**Results for crystals of space group P2/m that contain nitrogen: longitudinal speed of sound, lattice parameter a, Young's modulus and Debye temperature**

The longitudinal speed of sound, lattice parameter a, Young's modulus and Debye temperature of 7 crystals of space group P2/m that contain nitrogen are listed below. They were computed with SevenNet 0.13.0, using SevenNet-l3i5.

| crystal | longitudinal speed of sound (km/s) | a (Å) | Young's modulus (GPa) | elastic Debye temperature (K) |
|---|---|---|---|---|
| YSc4GaN6 | 8.30 | 5.58 | 283.9 | 695.58 |
| Y3Sc2AlN6 | 7.73 | 5.74 | 251.7 | 629.74 |
| Zr6HfTiN8 | 7.25 | 5.59 | 314.8 | 579.11 |
| YScAl2N4 | 7.57 | 5.38 | 171.5 | 557.96 |
| Sc2AlIn3N6 | 6.87 | 5.58 | 232.4 | 548.17 |
| YScGaInN4 | 6.67 | 5.58 | 179.3 | 472.01 |
| HfTiCr2N4 | 5.39 | 4.97 | 142.0 | 393.28 |

The table shows a link between the two properties. A higher Young's modulus mostly comes with a larger lattice parameter a. YSc4GaN6 and Y3Sc2AlN6 go against this tendency. The Young's modulus of YSc4GaN6 is higher, 283.9 GPa against 251.7 GPa. Yet its lattice parameter a is smaller, 5.58 Å against 5.74 Å. The lattice parameter a of Y3Sc2AlN6 is 5.74 Å, the largest in the table. The lattice parameter a of HfTiCr2N4 is 4.97 Å, the smallest.